### Volume per atom and density of crystals of space group Pm-3m

Below, the volume per atom and density of 6 crystals of space group Pm-3m are shown. These values were obtained from PBEsol calculations in SIESTA. The mean atomic mass was not calculated here. It is given by the chemical formula alone.

| crystal | mean atomic mass (u) | volume per atom (Å³) | density (g/cm³) |
|---|---|---|---|
| Ba3SnO | 109.34 | 31.7 | 5.73 |
| Sr3BiN | 97.17 | 27.7 | 5.83 |
| Mg4Te3Se | 69.87 | 24.9 | 4.65 |
| LuRh3C | 99.14 | 13.8 | 11.90 |
| Ta4C3N | 96.73 | 10.9 | 14.75 |
| MgCu3O4 | 34.87 | 9.2 | 6.29 |

On the whole, the volume per atom is larger in crystals whose mean atomic mass is higher. The trend is not without exceptions. Against this tendency, the volume per atom of LuRh3C (13.8 Å³) is smaller than that of Sr3BiN (27.7 Å³), although LuRh3C has a higher mean atomic mass (99.14 u against 97.17 u). Of all entries, the volume per atom of Ba3SnO is largest (31.7 Å³). That of MgCu3O4 is smallest (9.2 Å³).